For 9 point defects in crystals that contain gallium, the table gives the defect formation energy, maximum shift of a host atom and outward shift of the neighbours as calculated with PBE in GPAW.

| crystal | crystal structure | defect | defect formation energy (eV) | max. shift of a host atom (Å) | mean outward shift of neighbours (Å) |
|---|---|---|---|---|---|
| Al3Ga3SbAs5 | P3m1 | As vacancy (site 1 of 5), cell of 35 atoms | 2.82 | 1.351 | −0.514 |
| Ga5In2As7 | Cm | In vacancy (site 2 of 2), cell of 27 atoms | 3.00 | 0.401 | −0.335 |
| Ga4SbAs3 | R3m | Ga vacancy (site 3 of 4), cell of 31 atoms | 2.74 | 0.256 | −0.199 |
| GaAs | zinc blende | Ga vacancy, cell of 31 atoms | 2.65 | 0.178 | −0.178 |
| GaInSbAs | R3m | Ga-on-In antisite, cell of 28 atoms | −0.05 | 0.127 | −0.125 |
| AlGaH6 | Imma | H vacancy (next to 2 Ga), cell of 31 atoms | 0.58 | 0.070 | 0.006 |
| AlGa2As3 | P3m1 | Ga-on-As antisite (next to 1 Al and 3 Ga), cell of 54 atoms | 2.20 | 0.104 | 0.018 |
| Li2AlGaTe4 | I-4 | Li-on-Ga antisite, cell of 32 atoms | 1.32 | 0.124 | 0.088 |
| GaInAs2 | P-4m2 | In-on-Ga antisite, cell of 32 atoms | 0.17 | 0.129 | 0.129 |

At the extremes of outward shift of the neighbours stand the In-on-Ga antisite in GaInAs2 with 0.129 Å and the As vacancy in Al3Ga3SbAs5 with −0.514 Å. A larger maximum shift of a host atom mostly goes with a smaller outward shift of the neighbours. An exception is the In-on-Ga antisite in GaInAs2: its maximum shift of a host atom is larger than that of the H vacancy in AlGaH6 (0.129 Å against 0.070 Å), yet its outward shift of the neighbours is larger (0.129 Å against 0.006 Å). Among the crystals, 3 contain antimony. Their mean outward shift of the neighbours is −0.279 Å, that of the others −0.045 Å.

Energies are for neutral defects whose atoms are exchanged with the pure elements.